**Fermi velocities of crystals that contain aluminium**

Take 9 crystals that contain aluminium. Their Fermi velocities, as listed below, were obtained from PBEsol calculations in Elk. The mean atomic mass needs no calculation of this kind. You can read it off the formula.

```
crystal	structure	mean atomic mass (u)	mean Fermi velocity (×10⁵ m/s)
ZnAl	Fd-3m	46	13.37
Al3Cu	I4/mmm	36	12.70
AlAg2Sn	P-6m2	90	11.05
MgAl	Fd-3m	26	9.97
AlCu2Ag	P-3m1	65	8.11
Al2CuRh	P4/mmm	55	7.41
TiAlAu2	Heusler	117	4.26
AlCoAg2	P4/mmm	75	3.10
ScAl	Fd-3m	36	2.92
```

Does the mean atomic mass follow the Fermi velocity? In this table, not in any clear way. ZnAl has the highest Fermi velocity here, 13.37 ×10⁵ m/s. ScAl has the lowest, 2.92 ×10⁵ m/s.